## Comparing crystals of two elements by bulk modulus, mean nearest-neighbour distance, longitudinal speed of sound and Poisson's ratio

Here the calculated bulk modulus, mean nearest-neighbour distance, longitudinal speed of sound and Poisson's ratio are shown for 13 crystals of two elements. The values come from PBEsol calculations carried out in VASP 6.6.1.

```
crystal    structure  bulk modulus (GPa)  mean nearest-neighbour distance (Å)  longitudinal speed of sound (km/s)  Poisson's ratio
Al2O3            R-3                 199                                 1.85                                10.0             0.23
Co2C            Pnnm                 289                                 1.88                                 7.4             0.32
WC       zinc blende                 280                                 2.02                                 5.0             0.46
SiSe2       P4_12_12                  22                                 2.28                                 3.3             0.20
AlSb        wurtzite                  54                                 2.67                                 4.7             0.28
LaNi2    cubic Laves                 117                                 2.70                                 4.2             0.37
PdSb       NiAs type                 123                                 2.74                                 4.2             0.37
PtMo3     Cu3Au type                 290                                 2.78                                 5.9             0.30
NbPt2           Immm                 275                                 2.78                                 5.1             0.30
TiTa2           Cmcm                 173                                 2.81                                 4.0             0.42
LaPt2    cubic Laves                 166                                 2.90                                 4.2             0.31
TlCl            Cmcm                  21                                 2.95                                 2.1             0.35
NaI        rock salt                  17                                 3.20                                 2.8             0.27
```

The two ends of the mean nearest-neighbour distance column are NaI, whose value of 3.20 Å is the largest, and Al2O3, whose value of 1.85 Å is the smallest. As a general tendency, the longitudinal speed of sound and the mean nearest-neighbour distance move in opposite directions: crystals whose longitudinal speed of sound is higher usually have a smaller mean nearest-neighbour distance. This does not hold for PtMo3 and SiSe2. Although PtMo3 has the higher longitudinal speed of sound of the two (5.9 km/s against 3.3 km/s), its mean nearest-neighbour distance is larger, at 2.78 Å against 2.28 Å. A similar longitudinal speed of sound does not mean a similar mean nearest-neighbour distance here. The longitudinal speed of sound is 5.0 km/s for WC and 5.1 km/s for NbPt2, while the mean nearest-neighbour distance is 2.02 Å and 2.78 Å.